Calculated change in volume per atom and distance to the site's neighbours of point defects in crystals that contain nickel

Calculated change in volume per atom and distance to the site's neighbours for 14 point defects in crystals that contain nickel. Method: PET-OMat-S. Code: UPET.

| crystal | crystal structure | defect | change in volume (%) | mean distance to neighbours (Å) |
|---|---|---|---|---|
| Fe2CoNi3B6 | Amm2 | Pd-doped, cell of 24 atoms | 2.829 | 2.23 |
| BaNi2As2O8 | R-3 | Ir-doped, cell of 52 atoms | 0.624 | 1.86 |
| YNiC2 | Amm2 | Pt-doped, cell of 32 atoms | 1.740 | 2.08 |
| AlNi7 | Fm-3m | Cd-doped, cell of 32 atoms | 1.922 | 2.58 |
| Co2NiSi6 | P-3m1 | 25% Mn | 1.448 | 2.37 |
| MgNi3C | Pm-3m | B-doped, cell of 35 atoms | 0.579 | 1.95 |
| NbNiSi | half-Heusler | 25% Co | -0.418 | 2.44 |
| AlNi | P4/mmm | Co-doped, −1% biaxial strain in the (001) plane, cell of 32 atoms | -0.116 | 2.48 |
| FeNiAs4 | R-3m | Al-doped, cell of 24 atoms | 3.863 | 2.66 |
| NiPd2RuGe2 | P-4m2 | Cd-doped, cell of 24 atoms | 2.219 | 2.98 |
| MnNiSb | half-Heusler | 12.5% Cu | 1.336 | 2.62 |
| Ni3Pd | P4/mmm | 12.5% Ag | 0.489 | 2.66 |
| ZrNi2 | cubic Laves | 12.5% Sc | -0.216 | 2.91 |
| LaNi2P2 | I4/mmm | 5.56% S | 0.542 | 2.50 |

In this table, distance to the site's neighbours does not track change in volume per atom in any visible way. For change in volume per atom, Al-doped FeNiAs4 is at the top with 3.863 % and NbNiSi with 25% Co at the bottom with -0.418 %.